## Lattice parameter a and density of crystals of space group Pm-3m that contain nitrogen

Calculations with PET-MAD-S 1.6 in UPET give the lattice parameter a and density for the 14 crystals of space group Pm-3m that contain nitrogen in the table below.

```
crystal,a (Å),density (g/cm³)
Ti4CN3,4.267,5.25
Ca3SbN,4.845,3.74
Zn3SbN,4.242,7.22
La3ScN,5.138,5.82
ZrTi3N4,4.353,5.86
Mg3NF3,4.208,3.21
YAl3N4,4.355,4.54
TcN,4.036,8.48
Sc3AlN,4.404,3.42
Sr3AsN,5.081,4.45
Be3NF3,3.632,3.40
Nb3MoN4,4.399,8.40
Y3ZnN,4.768,5.30
AlIn3N4,4.535,7.61
```

- In this table, the lattice parameter a and the density show no clear relation to each other.
- With lattice parameters a of 4.355 Å and 4.399 Å, YAl3N4 and Nb3MoN4 are almost alike in this respect, yet the density is 4.54 g/cm³ for the one and 8.40 g/cm³ for the other.
- The lattice parameter a is largest for La3ScN, at 5.138 Å, and smallest for Be3NF3, at 3.632 Å.